Below are 6 point defects in crystals that contain niobium with their density of states near the Fermi level and maximum atomic spin moment. All values were calculated with r2SCAN in the unnamed code.

| crystal | crystal structure | defect | DOS within 0.4 eV of the Fermi level (states/eV per atom) | max. spin moment of an atom (μB) |
|---|---|---|---|---|
| NbAlCo2 | Heusler | Ge-doped, cell of 32 atoms | 0.2 | 1.2 |
| NbCrWN3 | P3m1 | 25% Sb | 0.3 | 2.3 |
| Nb | bcc | Gd-doped, cell of 32 atoms | 1.4 | 7.3 |
| NbN | NiAs type | Co-doped, cell of 48 atoms | 0.2 | 2.2 |
| NbMoN2 | P-6m2 | Mn-doped, cell of 36 atoms | 0.4 | 3.9 |
| Ba2NbFeO6 | P4/mmm | O vacancy (next to 1 Fe and 1 Nb), cell of 29 atoms | 0.2 | 3.7 |

There is a general tendency for the maximum atomic spin moment to be larger where the density of states near the Fermi level is higher. NbCrWN3 with 25% Sb goes against this: its density of states near the Fermi level is higher than that of the O vacancy in Ba2NbFeO6 (0.3 states/eV per atom against 0.2 states/eV per atom), yet its maximum atomic spin moment is smaller (2.3 μB against 3.7 μB).